### Band gap, electron affinity and ionisation energy of films with (11-20) faces

Below, the table shows the band gap, electron affinity and ionisation energy of 19 films with (11-20) faces, as we calculate them with PBE+D3 in VASP. The crystal structures come from an earlier relaxation with PBEsol.

| crystal | crystal structure | film | band gap (eV) | electron affinity (eV) | ionisation energy (eV) |
|---|---|---|---|---|---|
| GeSn(11-20) | P3m1 | 8.6 Å, H-capped | 0.55 | 3.917 | 4.5 |
| SnGeSiC(11-20) | R3m | 7.5 Å | 0.15 | 4.328 | 4.5 |
| SiGe2Sn(11-20) | R3m | 8.2 Å, H-capped | 1.04 | 3.488 | 4.5 |
| MgSiN2(11-20) | R3m | 9.2 Å | 1.57 | 3.095 | 4.7 |
| InAuTe2(11-20) | R3m | 9.1 Å | 0.77 | 4.219 | 5.0 |
| Si2PbC3(11-20) | P3m1 | 6.6 Å | 0.42 | 4.592 | 5.0 |
| HgZnTe2(11-20) | R3m | 8.9 Å | 1.13 | 3.911 | 5.0 |
| AlBP2(11-20) | R3m | 8.8 Å | 0.45 | 4.631 | 5.1 |
| GaAlAs2(11-20) | R3m | 10.1 Å | 0.75 | 4.365 | 5.1 |
| MgZnHgTe3(11-20) | P3m1 | 9.0 Å | 1.45 | 3.801 | 5.3 |
| Zn2CdTe2Se(11-20) | P3m1 | 8.5 Å | 1.65 | 3.694 | 5.3 |
| Al3As2P(11-20) | P3m1 | 7.9 Å | 1.17 | 4.306 | 5.5 |
| K5Br2Cl3(11-20) | R-3m | 9.0 Å | 4.13 | 1.538 | 5.7 |
| Cd2HgSeS2(11-20) | P3m1 | 8.4 Å | 1.26 | 4.433 | 5.7 |
| AlAgS2(11-20) | P3m1 | 15.7 Å | 1.61 | 4.144 | 5.8 |
| KCaCO3F(11-20) | P-6m2 | 12.7 Å | 4.06 | 1.723 | 5.8 |
| GaAlN2(11-20) | P3m1 | 6.3 Å | 2.26 | 3.575 | 5.8 |
| Al2O3(11-20) | R3m | 9.0 Å | 3.36 | 3.324 | 6.7 |
| SrClF(11-20) | P6_3/mmc | 8.2 Å | 5.30 | 1.454 | 6.8 |

Crystals with a larger band gap tend to have a smaller electron affinity. Cd2HgSeS2(11-20) does not follow this trend. Its band gap is larger than that of GeSn(11-20) (1.26 eV against 0.55 eV), but its electron affinity is larger (4.433 eV against 3.917 eV).